**Results for crystals of the Cu3Au type: density and volume per atom**

The table below lists density and volume per atom for 11 crystals of the Cu3Au type. All values were calculated with PBE in the unnamed code.

```
crystal  density (g/cm³)  volume per atom (Å³)
Ir3O                17.7                 13.90
BaTa3               12.8                 21.98
PtH3                12.7                  6.49
Ru3Se               11.0                 14.46
BiAs3                8.0                 22.46
NiH3                 5.4                  4.73
KZn3                 3.9                 25.35
CoCl3                3.4                 20.32
Cs3Ga                2.9                 67.78
Ca3Nb                2.9                 30.86
Ca3Se                2.6                 32.05
```

- The density ranges from 2.6 g/cm³ for Ca3Se to 17.7 g/cm³ for Ir3O.
- Crystals with a higher density mostly have a smaller volume per atom.
- The trend fails for BaTa3 and NiH3. Of the two, BaTa3 has the higher density, at 12.8 g/cm³ against 5.4 g/cm³. Yet its volume per atom of 21.98 Å³ is larger than the 4.73 Å³ of NiH3.
- The mean atomic mass of BaTa3 is 170.0 u. For NiH3 it is 15.4 u. This is why BaTa3 is denser, even with a larger volume per atom. Density equals mean atomic mass divided by volume per atom.